We consider here 6 crystals that contain indium, whose band gap and effective electron mass were computed with PBE in Quantum ESPRESSO 7.5 and are listed in the table that follows. The mean atomic mass is not a result of the calculations but follows directly from the chemical formula.

```
crystal     structure  band gap (eV)  electron mass (mₑ)  mean atomic mass (u)
ScAl2InO6        Imm2           2.34                0.45                  31.0
Sc2AlInN4        P2/m           1.45                0.52                  36.0
Sr2Al3InS8         Pm           3.03                1.28                  44.8
ScInN2          Fd-3m           1.57                0.25                  46.9
ZnAlInS4          R3m           1.29                0.16                  47.9
Ga3InP4            Pm           0.90                0.11                  56.0
```

The band gap ranges from 0.90 eV for Ga3InP4 to 3.03 eV for Sr2Al3InS8. On the whole, crystals with a larger effective electron mass also have a larger band gap, though the tendency is not without exceptions. Compare Sc2AlInN4 with ScAl2InO6: the effective electron mass is larger for Sc2AlInN4 (0.52 mₑ, against 0.45 mₑ), whereas the band gap is smaller (1.45 eV, against 2.34 eV).